We calculate the band gaps of 15 crystals of space group C2 with r2SCAN, using GPAW, and collect the results in the table below. A relaxation with PBE provides the crystal structures used here. The mean atomic mass is fixed by the formula and needs no calculation.

| crystal | mean atomic mass (u) | band gap (eV) |
|---|---|---|
| HfTiSi3Ge | 63.87 | 0.0 |
| ScInSi2O7 | 29.81 | 4.1 |
| GeCO4 | 24.77 | 4.5 |
| LiScBi2O7 | 52.90 | 1.1 |
| Al8Cu3Ir | 49.89 | 0.0 |
| YSc2Al2InN6 | 35.97 | 1.9 |
| SnCO4 | 32.45 | 2.7 |
| GeSnPb6C4 | 123.55 | 0.0 |
| Al2GaIn3As4P2 | 69.15 | 1.0 |
| ZnGa4HgS8 | 57.24 | 2.1 |
| Si3GeO8 | 23.74 | 5.4 |
| InAgTeS | 95.59 | 0.3 |
| Si2GeO6 | 24.98 | 5.3 |
| KLiTaNbO6 | 41.59 | 4.1 |
| SiCO4 | 17.35 | 7.0 |

Moving one element down its group gives the series SiCO4 7.0 eV, GeCO4 4.5 eV, SnCO4 2.7 eV, and the band gap drops at each step. The data show a broad trend in which the band gap is smaller where the mean atomic mass is higher.

Al2GaIn3As4P2 departs from this trend: its mean atomic mass is higher than that of Al8Cu3Ir (69.15 u against 49.89 u), yet its band gap is larger (1.0 eV against 0.0 eV). InAgTeS and HfTiSi3Ge form a further counterexample. Although InAgTeS has the higher mean atomic mass (95.59 u versus 63.87 u), it has a larger band gap, with 0.3 eV against 0.0 eV for HfTiSi3Ge. The 8 crystals that contain oxygen have a mean band gap of 4.3 eV, and the others one of 0.8 eV.